Calculated volume per atom and density for a set of crystals of space group Pm-3m

Listed below are 9 crystals of space group Pm-3m together with their volume per atom and density. These quantities were computed with RPBE, and the calculations were run in VASP 6.6.1. The mean atomic mass given in the table is not a result of the calculations. It follows directly from the chemical formula.

| crystal | volume per atom (Å³) | mean atomic mass (u) | density (g/cm³) |
|---|---|---|---|
| Pt | 18.41 | 195.08 | 17.6 |
| Rh | 16.69 | 102.91 | 10.2 |
| Bi | 36.19 | 208.98 | 9.6 |
| Tl | 37.07 | 204.38 | 9.2 |
| Y | 36.72 | 88.91 | 4.0 |
| Sr | 62.45 | 87.62 | 2.3 |
| Cs | 143.85 | 132.91 | 1.5 |
| Ca | 47.12 | 40.08 | 1.4 |
| K | 86.30 | 39.10 | 0.8 |

A higher density is, for the most part, accompanied by a smaller volume per atom. A counterexample is provided by Pt and Rh. With a density of 17.6 g/cm³, Pt exceeds the 10.2 g/cm³ of Rh in this respect, yet its volume per atom is larger: 18.41 Å³, as opposed to 16.69 Å³ for Rh. The higher density of Pt compared with Rh, despite its larger volume per atom, follows from its greater mean atomic mass, 195.08 u as opposed to 102.91 u. Density being mean atomic mass over volume per atom, the heavier atoms more than compensate for the additional space. The values of the density span the interval between 0.8 g/cm³, found for K, and 17.6 g/cm³, found for Pt.